Table entries give the band gaps for 11 crystals of three elements. These values come from PBE calculations carried out in GPAW. Structural relaxation preceded these calculations and was done with PBEsol. The mean atomic mass requires no calculation of the crystal. It is fixed by the composition.

| crystal | band gap (eV) | mean atomic mass (u) |
|---|---|---|
| TiTa2W (C2/c) | 0.00 | 148 |
| GaAu6Si2 (P-62m) | 0.00 | 145 |
| RbAuI3 (C2/m) | 0.46 | 133 |
| Ta2Mo3C5 (P-6m2) | 0.00 | 71 |
| GaCu6Ge (Pmm2) | 0.00 | 65 |
| K5Br2Cl3 (Immm) | 4.70 | 46 |
| ScGaN2 (Pna2_1) | 3.28 | 36 |
| Li2HfF6 (P-31m) | 7.73 | 34 |
| YVO4 (I4_1/a) | 2.74 | 34 |
| HfSi3O8 (P2/m) | 1.64 | 33 |
| ScAlN2 (R3m) | 3.02 | 25 |

A larger band gap usually goes together with a lower mean atomic mass in this table. The tendency does not hold for K5Br2Cl3 and HfSi3O8: K5Br2Cl3 has the larger band gap, 4.70 eV against 1.64 eV, but a higher mean atomic mass, 46 u against 33 u.